For 7 sheets that contain fluorine, the band gap, electron affinity and mean nearest-neighbour distance were calculated in CP2K with PBE, and the table collects the results.

```
crystal,band gap (eV),electron affinity (eV),mean nearest-neighbour distance (Å)
Zr3Cl2F4,1.32,3.2,2.35
ZrF2,1.61,3.1,2.27
PbF2,3.45,3.6,2.51
CdF2,3.83,5.1,2.29
BaSrI2F2,4.39,2.3,2.89
SrIF,4.53,2.2,2.85
BaIF,4.56,2.2,3.02
```

Averaged over the 3 crystals that contain iodine, the electron affinity was 2.2 eV, compared with 3.8 eV for the others. Where the electron affinity was larger, the mean nearest-neighbour distance was usually smaller. This did not hold for PbF2 and ZrF2. PbF2 had a larger electron affinity (3.6 eV, against 3.1 eV for ZrF2), and yet its mean nearest-neighbour distance was larger: 2.51 Å against 2.27 Å.